**Calculated mean nearest-neighbour distance, density and formation energy for crystals of space group Fmm2**

This entry records mean nearest-neighbour distance, density and formation energy of 13 crystals of space group Fmm2. The values were calculated with PBEsol, using VASP.

| crystal | mean nearest-neighbour distance (Å) | density (g/cm³) | formation energy (eV/atom) |
|---|---|---|---|
| In3Au12Sb | 2.8830 | 16.18 | −0.10 |
| AlAg12SiSb2 | 2.8441 | 9.49 | 0.02 |
| Ag2AuSb3 | 2.8224 | 9.89 | 0.13 |
| Hg2Pb2TeSe3 | 2.7583 | 6.98 | −0.17 |
| ZnAl3Pd2Pt2 | 2.6173 | 11.01 | −0.84 |
| Al8Sb7As | 2.6070 | 4.17 | −0.14 |
| NbVWSi6 | 2.5875 | 6.79 | −0.51 |
| Co5Ir3 | 2.5184 | 15.15 | 0.02 |
| Al3InNi2 | 2.5049 | 5.86 | −0.35 |
| Al2Ga2BiAs3 | 2.4916 | 5.25 | −0.23 |
| TaNb7N8 | 2.2100 | 9.20 | −1.38 |
| Hf3Nb5N8 | 2.2005 | 10.74 | −1.56 |
| Al2Ga2AsN3 | 1.9885 | 4.86 | −0.65 |

In mean nearest-neighbour distance, the table spanned 1.9885 Å (Al2Ga2AsN3) to 2.8830 Å (In3Au12Sb). In most pairs of crystals, the one with the larger mean nearest-neighbour distance also had the higher formation energy.

Against this tendency, ZnAl3Pd2Pt2 had a larger mean nearest-neighbour distance than Al2Ga2BiAs3 (2.6173 Å and 2.4916 Å) but a lower formation energy (−0.84 eV/atom and −0.23 eV/atom). Although ZnAl3Pd2Pt2 and Al8Sb7As were close in mean nearest-neighbour distance (2.6173 Å, 2.6070 Å), their formation energy was not: −0.84 eV/atom for ZnAl3Pd2Pt2, −0.14 eV/atom for Al8Sb7As.